# Results for point defects in crystals that contain germanium: maximum atomic spin moment and gap between filled and empty levels

Listed below are 12 point defects in crystals that contain germanium together with their maximum atomic spin moment and gap between filled and empty levels. These quantities were computed with HSE06@PBE, and the calculations were run in GPAW. Structural relaxation preceded these calculations and was performed with r2SCAN.

| crystal | crystal structure | defect | max. spin moment of an atom (μB) | gap between filled and empty levels (eV) |
|---|---|---|---|---|
| Ge2Se3S | C2 | 8.33% As | 0.278 | 1.307 |
| HfGe3O8 | Cmmm | 12.5% N | 0.324 | 3.418 |
| LiGe2N3 | Cmc2_1 | C-doped, cell of 36 atoms | 0.233 | 2.014 |
| Al2Ga2GeO8 | C2/m | N-doped, cell of 26 atoms | 0.298 | 3.312 |
| TlGeI3 | Cmcm | Ge-on-I antisite (site 2 of 2), cell of 30 atoms | 0.094 | 0.734 |
| K2GeAs2 | Ibam | As vacancy, cell of 29 atoms | 0.086 | 0.662 |
| GeCS4 | I-4 | Sb-doped, cell of 30 atoms | 0.110 | 0.703 |
| SiGeO4 | C222_1 | Si vacancy, cell of 23 atoms | 0.597 | 2.830 |
| SiGe3O8 | C2 | 16.7% Bi | 0.185 | 1.558 |
| SiGe2Sn3N8 | Pm | 12.5% C | 0.242 | 1.270 |
| In2Ge2O7 | C2/m | N-doped, cell of 33 atoms | 0.301 | 2.993 |
| Li2GeO3 | Cmc2_1 | Al-doped, cell of 36 atoms | 0.242 | 1.704 |

A larger gap between filled and empty levels is, for the most part, accompanied by a larger maximum atomic spin moment. A counterexample is provided by C-doped LiGe2N3 and Ge2Se3S with 8.33% As. With a gap between filled and empty levels of 2.014 eV, C-doped LiGe2N3 exceeds the 1.307 eV of Ge2Se3S with 8.33% As in this respect, yet its maximum atomic spin moment is smaller: 0.233 μB, as opposed to 0.278 μB for Ge2Se3S with 8.33% As. In the comparison of N-doped Al2Ga2GeO8 with the Si vacancy in SiGeO4, the expected relation is again not observed: N-doped Al2Ga2GeO8 shows the larger gap between filled and empty levels (3.312 eV versus 2.830 eV), and yet its maximum atomic spin moment of 0.298 μB is smaller than the value of 0.597 μB for the Si vacancy in SiGeO4. The 6 crystals that contain oxygen have a mean maximum atomic spin moment of 0.325 μB, while the remaining crystals have a mean of 0.174 μB. The largest maximum atomic spin moment in the table belongs to the Si vacancy in SiGeO4, with 0.597 μB. The smallest maximum atomic spin moment is that of the As vacancy in K2GeAs2, with 0.086 μB.